Below are 8 crystals that contain niobium with their basal-plane phonon-limited resistivity at 300 K, basal-plane product of resistivity and mean free path and Fermi velocity. The values were calculated with PBEsol, using the unnamed code.

```
crystal	structure	basal-plane phonon-limited resistivity at 300 K (μΩ cm)	basal-plane product of resistivity and mean free path (×10⁻¹⁶ Ω m²)	mean Fermi velocity (×10⁵ m/s)
TaNb3	P4/mmm	18.0	4.24	4.86
TiNb2	CdI2 type	63.5	7.90	2.79
NbAlCuRh	P4mm	25.6	8.14	4.05
Nb2AlC	R3m	11.7	9.41	4.88
ZrNbC2	P4/mmm	23.3	10.61	6.70
Nb2GaC	R-3m	24.0	11.81	4.88
TiNbAl2	I-4m2	36.9	15.64	3.28
ZrNbN2	P-6m2	31.9	18.26	4.32
```

- The basal-plane phonon-limited resistivity at 300 K is highest for TiNb2 (63.5 μΩ cm) and lowest for Nb2AlC (11.7 μΩ cm).
- As a tendency, a higher basal-plane phonon-limited resistivity at 300 K goes with a lower Fermi velocity.
- ZrNbC2 and Nb2AlC go against this. The basal-plane phonon-limited resistivity at 300 K of ZrNbC2 is higher (23.3 μΩ cm against 11.7 μΩ cm), but its Fermi velocity is higher (6.70 ×10⁵ m/s against 4.88 ×10⁵ m/s).
- The mean basal-plane phonon-limited resistivity at 300 K is 19.7 μΩ cm for the 3 crystals that contain carbon and 35.2 μΩ cm for the remainder.